Below are 8 crystals that contain calcium with their effective electron mass, minimum direct gap, formation energy and elastic constant C12. All values are calculated: PBE, run in CP2K.

| crystal | structure | electron mass (mₑ) | minimum direct gap (eV) | formation energy (eV/atom) | C12 (GPa) |
|---|---|---|---|---|---|
| CaTiO3 | cubic perovskite | 0.6 | 2.3 | −3.076 | 97 |
| BaCaO2 | P-6m2 | 0.6 | 2.8 | −2.539 | 68 |
| CaZrSeO2 | P4/mmm | 0.4 | 2.5 | −2.501 | 75 |
| CaZnO2 | P-6m2 | 0.2 | 1.1 | −2.003 | 100 |
| CaY2Se4 | spinel | 0.5 | 2.2 | −1.914 | 45 |
| BaCa2AsP | P4mm | 0.3 | 1.8 | −1.067 | 10 |
| CaZnAsI | R3m | 0.1 | 1.1 | −0.995 | 21 |
| RbCaInP2 | P-4m2 | 0.2 | 0.8 | −0.559 | 17 |

CaZnO2 has the highest elastic constant C12 in the table, 100 GPa. BaCa2AsP has the lowest, 10 GPa. Where the formation energy is higher, the elastic constant C12 is mostly lower.

CaZnO2 and BaCaO2 go against this. CaZnO2 has the higher formation energy (−2.003 eV/atom against −2.539 eV/atom), yet its elastic constant C12 is higher: 100 GPa against 68 GPa. Averaged over the 4 crystals that contain oxygen, the elastic constant C12 is 85 GPa. For the others it is 23 GPa.